Distance to the site's neighbours, change in volume per atom and density of states near the Fermi level for a set of point defects in crystals that contain molybdenum

The table lists 12 point defects in crystals that contain molybdenum. For each one it gives the distance to the site's neighbours, change in volume per atom and density of states near the Fermi level. All values were calculated with PBE in VASP.

| crystal | crystal structure | defect | mean distance to neighbours (Å) | change in volume (%) | DOS within 0.4 eV of the Fermi level (states/eV per atom) |
|---|---|---|---|---|---|
| Au3Pt3Mo2 | P4mm | 16.7% Zn | 2.852 | -1.03 | 1.464 |
| Al5Mo | R-3c | 12.5% W | 2.793 | -0.01 | 0.249 |
| NbW2Mo | Pmmm | 25% Ta | 2.773 | -0.06 | 0.458 |
| AlMo3 | Pm-3n | Mn-doped, cell of 32 atoms | 2.764 | -0.15 | 0.528 |
| ScTaMo4 | F-43m | 25% W | 2.665 | 0.53 | 0.545 |
| NiMoSi | half-Heusler | Fe-doped, cell of 24 atoms | 2.394 | -0.96 | 1.154 |
| W2MoC3 | P-6m2 | 8.33% P | 2.318 | 3.35 | 0.178 |
| Nb2MoCN2 | P-6m2 | Ru-doped, cell of 24 atoms | 2.293 | 0.52 | 0.392 |
| MoN | P6_3mc | 12.5% O | 2.240 | 0.34 | 0.387 |
| MoP2 | Cmc2_1 | Si-doped, cell of 36 atoms | 2.236 | 0.23 | 0.212 |
| Mo2Si3C5 | R3m | Sb-doped, cell of 40 atoms | 2.090 | 2.16 | 0.344 |
| MoB2 | P6_3/mmc | 12.5% C | 1.708 | -0.95 | 0.417 |

Sort the crystals by change in volume per atom, and the density of states near the Fermi level mostly falls as you go. The tendency does not hold for ScTaMo4 with 25% W and Al5Mo with 12.5% W. With 0.53 % against -0.01 %, ScTaMo4 with 25% W has the larger change in volume per atom, but with 0.545 states/eV per atom against 0.249 states/eV per atom, its density of states near the Fermi level is higher. The change in volume per atom ranges from -1.03 % for Au3Pt3Mo2 with 16.7% Zn up to 3.35 % for W2MoC3 with 8.33% P. Similar change in volume per atom does not mean similar density of states near the Fermi level. Fe-doped NiMoSi and MoB2 with 12.5% C show this, with a change in volume per atom of -0.96 % and -0.95 % but a density of states near the Fermi level of 1.154 states/eV per atom and 0.417 states/eV per atom. The 3 crystals that contain carbon have a mean change in volume per atom of 2.01 %. The others average -0.23 %.